A table of crystals that contain iron with maximum atomic spin moment and formation energy

We ran PBE+U in VASP on 9 crystals that contain iron. What came out is the maximum atomic spin moment and formation energy you see in the table.

| crystal | structure | max. spin moment of an atom (μB) | formation energy (eV/atom) |
|---|---|---|---|
| CsK7Fe2O6 | C2/m | 3.7 | −1.443 |
| KLuFe6O8 | R-3 | 3.7 | −1.791 |
| Ta2Cd2Fe2O9 | P-3c1 | 3.8 | −2.328 |
| Cs4FeSbO5 | Cm | 4.1 | −1.659 |
| Ba5V3Fe2O14 | P-3m1 | 4.1 | −2.667 |
| Na11Fe2Ag3O9 | P3 | 4.2 | −1.298 |
| Sr6Y2Fe4O15 | C2 | 4.2 | −2.796 |
| FeCu2O3 | Pc | 4.2 | −1.116 |
| Cr3Fe9O16 | Pmm2 | 4.3 | −1.688 |

The maximum atomic spin moment doesn't tell you much about the formation energy here. They aren't related in any clear way. The formation energy runs from −2.796 eV/atom for Sr6Y2Fe4O15 up to −1.116 eV/atom for FeCu2O3.